# Density and volume per atom of crystals that contain tin

Here are density and volume per atom of 10 crystals that contain tin. Every number comes from an r2SCAN calculation in the unnamed code.

| crystal | density (g/cm³) | volume per atom (Å³) |
|---|---|---|
| Ti3SnC (Pm-3m) | 6.0 | 15.13 |
| Sr2ZrSnO6 (P4/mcc) | 5.9 | 13.60 |
| GeSn3O8 (I-42m) | 7.1 | 10.83 |
| Si3Sn (R3m) | 3.6 | 23.53 |
| SnSeS (Imma) | 5.0 | 25.44 |
| Si6GeSn2PbC6 (Pm) | 5.0 | 15.71 |
| Cu3Sn (P6_3/mmc) | 9.1 | 14.05 |
| Cu3Sn (Pmmn) | 9.2 | 14.03 |
| Ti4InSnC2 (P-6m2) | 6.2 | 14.94 |
| Si4Ge4SnC (Imm2) | 4.4 | 20.07 |

Density ranges from 3.6 g/cm³ for Si3Sn to 9.2 g/cm³ for Cu3Sn (Pmmn). Volume per atom and density run against each other here: a larger volume per atom mostly comes with a lower density.

The tendency breaks for Cu3Sn (P6_3/mmc) and Sr2ZrSnO6. Although the volume per atom of Cu3Sn (P6_3/mmc) (14.05 Å³) is larger than that of Sr2ZrSnO6 (13.60 Å³), the density of Cu3Sn (P6_3/mmc) (9.1 g/cm³) is higher than that of Sr2ZrSnO6 (5.9 g/cm³). Mean atomic mass: 77.34 u for Cu3Sn (P6_3/mmc), 48.12 u for Sr2ZrSnO6. With density equal to mean atomic mass over volume per atom, this difference is what makes Cu3Sn (P6_3/mmc) denser, even though its volume per atom is larger. For the 3 entries that contain silicon, the average density comes to 4.3 g/cm³, and for the remainder to 6.9 g/cm³.